## Calculated mean nearest-neighbour distance, maximum zone-centre phonon frequency without LO shift and minimum optical phonon frequency of crystals of space group P2/c

VASP calculations at the PBE+D3(BJ) level were carried out for 6 crystals of space group P2/c, and the resulting mean nearest-neighbour distance, maximum zone-centre phonon frequency without LO shift and minimum optical phonon frequency are tabulated below. Unlike the other values, the mean atomic mass follows from the chemical formula.

```
crystal  mean nearest-neighbour distance (Å)  max. phonon at Γ, no LO shift (cm⁻¹)  mean atomic mass (u)  min. optical phonon at Γ (cm⁻¹)
SnCl4                                  2.414                                 351.2                 52.10                             42.4
HfCl4                                  2.376                                 384.6                 64.06                             39.4
ZrPtSe4                                2.568                                 258.6                100.36                            −55.5
ZrCl4                                  2.395                                 396.4                 46.60                             42.7
TiCl4                                  2.256                                 441.6                 37.93                             46.3
Zn2SO4                                 1.666                                1105.5                 32.40                             58.5
```

The maximum zone-centre phonon frequency without LO shift is mostly lower where the mean nearest-neighbour distance is larger. An exception is formed by ZrCl4 and HfCl4: the mean nearest-neighbour distance of ZrCl4 (2.395 Å) is larger than that of HfCl4 (2.376 Å), yet its maximum zone-centre phonon frequency without LO shift (396.4 cm⁻¹) is higher than that of HfCl4 (384.6 cm⁻¹).

The series TiCl4 2.256 Å, ZrCl4 2.395 Å, HfCl4 2.376 Å differs only in one element, taken successively further down its group. No steady trend in the mean nearest-neighbour distance is seen. Among the crystals listed, ZrPtSe4 has the largest mean nearest-neighbour distance, at 2.568 Å, and Zn2SO4 the smallest, at 1.666 Å. The phonon frequencies are tabulated with imaginary values given a negative sign. Any such value is to be read as a sign that the structure cannot remain stable in this form.